**Point defects in crystals that contain platinum: density of states near the Fermi level and maximum atomic spin moment**

For 7 point defects in crystals that contain platinum, the table gives density of states near the Fermi level and maximum atomic spin moment. The values come from PBEsol calculations that I run in SIESTA.

| crystal | crystal structure | defect | DOS within 0.4 eV of the Fermi level (states/eV per atom) | max. spin moment of an atom (μB) |
|---|---|---|---|---|
| PtRh | R-3m | 25% Ni | 1.51 | 0.81 |
| Ni3Pt | Cmmm | 16.7% Cu | 1.41 | 0.71 |
| MnNi9Pt2 | Cmmm | Ni vacancy (site 1 of 4), cell of 23 atoms | 1.35 | 3.41 |
| Nb3Pt | Pm-3n | 25% Fe | 0.93 | 1.27 |
| MnPt3 | Cu3Au type | 11.1% Co | 0.87 | 3.84 |
| MnFePt6 | P4/mmm | 8.33% Ag | 0.83 | 3.94 |
| FeCoNiPt | Pmmm | 12.5% Cu | 0.81 | 2.87 |

- The maximum atomic spin moment ranges from 0.71 μB for Ni3Pt with 16.7% Cu up to 3.94 μB for MnFePt6 with 8.33% Ag.
- As a rule, though not a strict one, a crystal with a larger maximum atomic spin moment has a lower density of states near the Fermi level.
- Compare MnPt3 with 11.1% Co with FeCoNiPt with 12.5% Cu. The maximum atomic spin moment is 3.84 μB for MnPt3 with 11.1% Co and 2.87 μB for FeCoNiPt with 12.5% Cu. The density of states near the Fermi level is 0.87 states/eV per atom and 0.81 states/eV per atom. So MnPt3 with 11.1% Co has the larger maximum atomic spin moment and yet the higher density of states near the Fermi level.
- Averaged over the crystals that contain manganese, 3 in all, the maximum atomic spin moment is 3.73 μB. For the rest it is 1.42 μB.